**Densities of states near the Fermi level calculated for crystals that contain zirconium**

For 10 crystals that contain zirconium we have calculated the densities of states near the Fermi level with PBEsol, using Elk, and the results are collected in the following table. The structures used here are not relaxed with the present method but had been relaxed earlier with PBE. The mean atomic mass needs no calculation of this kind, since the formula determines it.

```
crystal,structure,DOS within 0.2 eV of the Fermi level (states/eV per atom),mean atomic mass (u)
ZrVN2,P-6m2,0.51,42.5
ZrNb2N3,I4/mmm,0.41,53.2
ZrMoN2,Pnnm,0.46,53.8
ZrRuN2,P-6m2,0.73,55.1
ZrS,NiAs type,0.42,61.6
Zr4Mo2BN,P-3m1,0.87,72.7
ZrTaN2,P-3m1,0.43,75.0
Zr3Al,Cu3Au type,0.73,75.2
ZrTa2N3,I4/mmm,0.39,82.5
ZrWS2,Pmm2,0.55,84.8
```

For the crystals at hand, the mean atomic mass does not follow the density of states near the Fermi level in any recognisable way. The highest density of states near the Fermi level in the table belongs to Zr4Mo2BN (0.87 states/eV per atom), the lowest to ZrTa2N3 (0.39 states/eV per atom).